# Bulk modulus and elastic constant C44 of crystals that contain lead

In this section we compare 19 crystals that contain lead. With PBEsol in VASP, we calculate their bulk modulus and elastic constant C44, which the table lists.

| crystal | structure | bulk modulus (GPa) | C44 (GPa) |
|---|---|---|---|
| BaGe2PbO6 | Fm-3m | 170.10 | 148 |
| Ba3ZrPb2O9 | P-3m1 | 133.64 | 83 |
| Ti3PbB | Pm-3m | 132.77 | 67 |
| RhPb | P6/mmm | 130.12 | 52 |
| MgAl4PbO8 | F-43m | 170.92 | 49 |
| MgPb3S4 | R-3m | 63.94 | 47 |
| Si3Pb | P-4m2 | 67.44 | 46 |
| ZnPbP2 | P-4m2 | 64.76 | 45 |
| MgPbSe2 | R-3m | 59.18 | 40 |
| CuPbO2 | P4/mmm | 124.19 | 38 |
| ZnPbS2 | R-3m | 76.44 | 31 |
| BaPbBi2 | P4/mmm | 42.78 | 27 |
| BeAg2PbS4 | I-42m | 65.70 | 26 |
| MgPbSeS | P4/mmm | 60.61 | 23 |
| TiPbSeO2 | P4mm | 100.07 | 22 |
| GePb2C | P-4m2 | 56.76 | 18 |
| Sn4PbS5 | I4/mmm | 61.22 | 17 |
| SnPb2Se2S | I4mm | 55.54 | 16 |
| CsPbCl3 | cubic perovskite | 25.09 | 5 |

The highest bulk modulus we find is that of MgAl4PbO8, 170.92 GPa, and the lowest bulk modulus is that of CsPbCl3, 25.09 GPa. As a rule, the table shows a higher elastic constant C44 for crystals whose bulk modulus is higher. TiPbSeO2 does not follow this trend. Its bulk modulus is higher than that of MgPbSe2 (100.07 GPa against 59.18 GPa), but its elastic constant C44 is lower (22 GPa against 40 GPa). Sn4PbS5 and BaPbBi2 also break the trend. The bulk modulus of Sn4PbS5 is higher (61.22 GPa versus 42.78 GPa), yet Sn4PbS5 has a lower elastic constant C44, 17 GPa against 27 GPa. BaGe2PbO6 and MgAl4PbO8 have nearly the same bulk modulus (170.10 GPa and 170.92 GPa), but their elastic constants C44 differ clearly (148 GPa and 49 GPa).